The table below lists the density of states near the Fermi level and surface energy of 13 films with (110) faces, all of which I calculated with PBEsol in VASP.

```
crystal        crystal structure    film  DOS within 0.2 eV of the Fermi level (states/eV per atom)  surface energy (J/m²)
Pt(110)                      fcc  12.5 Å                                                       1.81                  2.285
FeRh(110)              CsCl type  10.5 Å                                                       0.92                  2.232
Mn2AlAu(110)                Pmmm   9.0 Å                                                       0.84                  1.515
LaTiSi2(110)              Pmn2_1  10.1 Å                                                       0.78                  1.167
AlCoAg(110)                 I4mm  10.2 Å                                                       0.73                  1.745
TiTaC(110)                  Imma   8.7 Å                                                       0.64                  2.337
WAs(110)                  I4_1md   5.9 Å                                                       0.63                  1.497
VWGe4(110)                  C2/m  12.2 Å                                                       0.57                  1.833
Li2ScAg2(110)               C2/m  10.4 Å                                                       0.56                  1.031
Al2CoCu(110)              P4/mmm   8.1 Å                                                       0.53                  1.788
CoAuSb4(110)                P2/m   6.3 Å                                                       0.49                  0.627
LiGaAu(110)         half-Heusler  10.6 Å                                                       0.44                  0.708
Al2Cu(110)                  Pmmm   8.7 Å                                                       0.41                  1.014
```

- There is a rough trend in the table. The crystals with a higher surface energy usually also have a higher density of states near the Fermi level.
- An example that breaks the pattern is VWGe4(110) compared with LaTiSi2(110). Its surface energy (1.833 J/m²) is higher than that of LaTiSi2(110) (1.167 J/m²), and still its density of states near the Fermi level (0.57 states/eV per atom) is lower than the 0.78 states/eV per atom of LaTiSi2(110).
- Likewise, TiTaC(110) has a higher surface energy than Mn2AlAu(110) (2.337 J/m² and 1.515 J/m²), while the density of states near the Fermi level I calculated for TiTaC(110), 0.64 states/eV per atom, is lower than the 0.84 states/eV per atom I got for Mn2AlAu(110).
- I found the highest density of states near the Fermi level for Pt(110), at 1.81 states/eV per atom, while the lowest belongs to Al2Cu(110), at 0.41 states/eV per atom.